**Computed work function and surface energy for a set of films that contain lanthanum**

Each row gives the calculated work function and surface energy for one of 9 films that contain lanthanum. The calculations used PBEsol, run in Quantum ESPRESSO.

```
crystal         crystal structure   film  work function (eV)  surface energy (J/m²)
LaB6(110)                   Pm-3m  8.8 Å               5.021                   3.05
LaIrSi3(100)                 I4mm  6.4 Å               4.071                   1.43
LaCo2B2(100)               I4/mmm  5.3 Å               3.814                   2.50
LaZn2(110)                   Imma  5.9 Å               3.326                   1.22
LaZnPd2(10-10)           P6_3/mmc  3.8 Å               3.311                   1.53
LaAl3(0001)              P6_3/mmc  9.2 Å               3.280                   1.26
LaNiBN(100)                P4/nmm  7.4 Å               3.047                   1.75
La2Sb(100)                 I4/mmm  4.6 Å               2.776                   0.92
La2CCl(11-20)                R-3m  5.7 Å               2.498                   1.11
```

Crystals with a larger work function tend to have a higher surface energy as well. The trend does not hold for LaZn2(110) against LaNiBN(100). Although LaZn2(110) has a larger work function, 3.326 eV compared with 3.047 eV, its surface energy of 1.22 J/m² is lower than the 1.75 J/m² of LaNiBN(100). The highest surface energy in the table belongs to LaB6(110) (3.05 J/m²), the lowest to La2Sb(100) (0.92 J/m²).